# A comparison of Poisson's ratio and density in crystals that contain platinum

The table gives calculated values of the Poisson's ratio and density for 9 crystals that contain platinum. The calculations were done in LAMMPS with EAM.

| crystal | Poisson's ratio | density (g/cm³) |
|---|---|---|
| Fe7Ni3Pt4 (Pm) | 0.385 | 13.4 |
| FeNiPt2 (P4/mmm) | 0.381 | 16.5 |
| Fe2Ni3Pt3 (P4mm) | 0.370 | 14.8 |
| Co2NiPt5 (I4/mmm) | 0.370 | 17.9 |
| FeNi2Pt (Pm) | 0.366 | 13.2 |
| Co2PdPt (Pmmm) | 0.365 | 13.4 |
| Fe3Co3Ni5Pt (Pm) | 0.344 | 10.2 |
| Ti4Al7Pt (Pmmm) | 0.344 | 4.7 |
| CoNi5CuPt (I2_12_12_1) | 0.329 | 11.3 |

The highest density is found for Co2NiPt5 and the lowest for Ti4Al7Pt, with values of 17.9 g/cm³ and 4.7 g/cm³. As a rough trend, the Poisson's ratio is higher for crystals whose density is higher. An exception is Co2NiPt5: its density is higher than that of Fe7Ni3Pt4 (17.9 g/cm³ against 13.4 g/cm³), yet its Poisson's ratio is lower (0.370 against 0.385).